**Volume per atom and density of crystals that contain selenium**

For 11 crystals that contain selenium, the table gives the volume per atom and density as calculated with vdW-DF3-opt2 using Quantum ESPRESSO 7.5. Mean atomic masses come from the chemical formulas, not from the calculations.

| crystal | mean atomic mass (u) | volume per atom (Å³) | density (g/cm³) |
|---|---|---|---|
| HgCdSe2 (P-4m2) | 117.74 | 29.5 | 6.63 |
| GeBi2Se4 (R3m) | 115.21 | 27.8 | 6.88 |
| In2TeSe (Cm) | 109.05 | 32.9 | 5.51 |
| InSe (R3m) | 96.90 | 29.6 | 5.43 |
| ZnAu2SiSe2S2 (C2) | 88.68 | 22.1 | 6.65 |
| Cd2SeS (I-42d) | 83.96 | 27.2 | 5.13 |
| Nb2Se5 (C2/m) | 82.95 | 33.3 | 4.14 |
| Ca3SnSe4 (Pm-3m) | 69.35 | 25.9 | 4.45 |
| ZrSeS (P1) | 67.42 | 23.8 | 4.71 |
| SiSe2 (CdI2 type) | 62.01 | 21.6 | 4.76 |
| Li2ZnSiSe2S2 (C2) | 41.18 | 20.6 | 3.33 |

The largest volume per atom is found for Nb2Se5 and the smallest for Li2ZnSiSe2S2, with 33.3 Å³ and 20.6 Å³. Where the mean atomic mass is higher, the volume per atom is usually larger as well. GeBi2Se4 has a higher mean atomic mass than Nb2Se5 (115.21 u against 82.95 u). Its volume per atom, at 27.8 Å³, is nevertheless smaller than the 33.3 Å³ of Nb2Se5. The tendency also fails for HgCdSe2 compared with In2TeSe. Although HgCdSe2 has a higher mean atomic mass, 117.74 u against 109.05 u, its volume per atom is smaller: 29.5 Å³ against 32.9 Å³.